Calculated mean nearest-neighbour distance, band gap and work function of films that contain aluminium

The table lists the mean nearest-neighbour distance, band gap and work function of 9 films that contain aluminium, which we calculate with PBEsol in Quantum ESPRESSO.

| crystal | crystal structure | film | mean nearest-neighbour distance (Å) | band gap (eV) | work function (eV) |
|---|---|---|---|---|---|
| SrAl2(11-20) | P6/mmm | 9.3 Å | 2.89 | 0.00 | 3.7 |
| TiAl3(100) | I4/mmm | 7.6 Å | 2.70 | 0.00 | 4.4 |
| Al2Ru(100) | I4/mmm | 15.6 Å | 2.56 | 0.00 | 4.4 |
| Al5Ga2Cu7(110) | – | 14 Å, Ga at the surface | 2.54 | 0.00 | 4.6 |
| Zr2HfAl3Ni3(010) | Amm2 | 5.9 Å | 2.51 | 0.00 | 3.7 |
| AlFeCo2(010) | – | 8 Å, Al at the surface | 2.38 | 0.00 | 4.8 |
| AlMoB(001) | Cmcm | 6.2 Å | 2.15 | 0.00 | 4.5 |
| AlRe2B2(110) | Cmmm | 8.8 Å | 2.08 | 0.00 | 4.9 |
| Al2AsN(110) | – | 8 Å, N at the surface | 2.06 | 0.00 | 4.9 |

Sorting the rows by mean nearest-neighbour distance shows that the work function mostly drops along the way, so a larger mean nearest-neighbour distance tends to mean a smaller work function. TiAl3(100) and Zr2HfAl3Ni3(010) go against this tendency: TiAl3(100) has the larger mean nearest-neighbour distance (2.70 Å against 2.51 Å), yet its work function is larger, 4.4 eV against 3.7 eV. The mean nearest-neighbour distance ranges from 2.06 Å for Al2AsN(110) to 2.89 Å for SrAl2(11-20).